Crystals that contain nickel: computed density of states near the Fermi level, density and Fermi velocity

Calculated values of the density of states near the Fermi level, density and Fermi velocity are reported for 15 crystals that contain nickel. All calculations were performed with CP2K at the LDA level.

\begin{tabular}{lrrrr}
\hline
crystal & structure & DOS within 0.2 eV of the Fermi level (states/eV per atom) & density (g/cm³) & mean Fermi velocity (×10⁵ m/s) \\
\hline
ZnNiSn2 & P-3m1 & 0.37 & 8.29 & 9.1 \\
ZnInNiBi & P3m1 & 0.38 & 9.65 & 8.3 \\
NiGe2 & fluorite & 0.35 & 7.69 & 8.1 \\
NiCuSb2 & P-3m1 & 0.38 & 8.62 & 7.3 \\
MgNiSb & half-Heusler & 0.46 & 6.36 & 7.0 \\
Al3Ni & R-3m & 0.30 & 4.26 & 6.9 \\
MgNiBi & half-Heusler & 0.48 & 8.38 & 6.8 \\
NiSi2 & fluorite & 0.29 & 5.02 & 6.6 \\
MgNi2Sb & Heusler & 0.41 & 7.88 & 6.4 \\
NiSn & CsCl type & 0.53 & 9.68 & 6.1 \\
NiCu3 & I4/mmm & 0.44 & 9.61 & 5.8 \\
NiHg & CsCl type & 0.58 & 14.97 & 5.7 \\
NiH & rock salt & 0.37 & 8.26 & 4.5 \\
CoNi2 & CdI2 type & 1.13 & 9.66 & 3.2 \\
Ni3P & Cu3Au type & 0.94 & 8.61 & 2.3 \\
\hline
\end{tabular}

The highest density is found for NiHg (14.97 g/cm³), the lowest for Al3Ni (4.26 g/cm³). As a general tendency, crystals whose density is higher also have a higher density of states near the Fermi level. An exception is provided by ZnNiSn2 and MgNiSb: ZnNiSn2 has the higher density (8.29 g/cm³ against 6.36 g/cm³), yet its density of states near the Fermi level is lower (0.37 states/eV per atom against 0.46 states/eV per atom). A close match in density between NiCuSb2 (8.62 g/cm³) and Ni3P (8.61 g/cm³) is not reflected in the density of states near the Fermi level, which amounts to 0.38 states/eV per atom and 0.94 states/eV per atom, respectively.